# Table of formation energy, Debye temperature, shear modulus and bulk modulus for crystals that contain aluminium

This page collects the calculated formation energy, Debye temperature, shear modulus and bulk modulus of 13 crystals that contain aluminium, obtained with MACE-MPA-0 in MACE.

| crystal | formation energy (eV/atom) | elastic Debye temperature (K) | shear modulus (GPa) | bulk modulus (GPa) |
|---|---|---|---|---|
| Nb3AlC2 (P6_3/mmc) | -0.576 | 580 | 116.9 | 218 |
| Al3CoRhRu (Amm2) | -0.799 | 568 | 119.9 | 194 |
| YSc2AlN4 (P2/m) | -1.554 | 757 | 126.3 | 193 |
| AlRuO3 (cubic perovskite) | -1.163 | 579 | 82.7 | 185 |
| Al3CoNi4Si2 (Amm2) | -0.552 | 432 | 52.5 | 182 |
| TaNbAl6 (C2/m) | -0.391 | 588 | 116.4 | 161 |
| ScAl2InO6 (Cm) | -2.784 | 527 | 57.0 | 155 |
| Al3CoCu (P3m1) | -0.399 | 560 | 80.1 | 135 |
| AlCu2Au (Pmmm) | -0.183 | 249 | 33.0 | 124 |
| Al3Ga5As4P4 (R3m) | -0.449 | 372 | 39.6 | 80 |
| Al4B2O (Cm) | -0.386 | 478 | 28.9 | 77 |
| AlGaSbP (P222_1) | -0.290 | 322 | 33.3 | 66 |
| NaAlH4 (I-4m2) | -0.140 | 374 | 8.2 | 27 |

The highest shear modulus belongs to YSc2AlN4 at 126.3 GPa, the lowest shear modulus to NaAlH4 at 8.2 GPa. Where the shear modulus is higher, the bulk modulus is usually higher too. YSc2AlN4 and Nb3AlC2 are an exception. With 126.3 GPa against 116.9 GPa, YSc2AlN4 has the higher shear modulus, yet its bulk modulus of 193 GPa is lower than the 218 GPa of Nb3AlC2. Whether every one of these crystals can actually be made is not settled by such calculations. Some exist only on paper.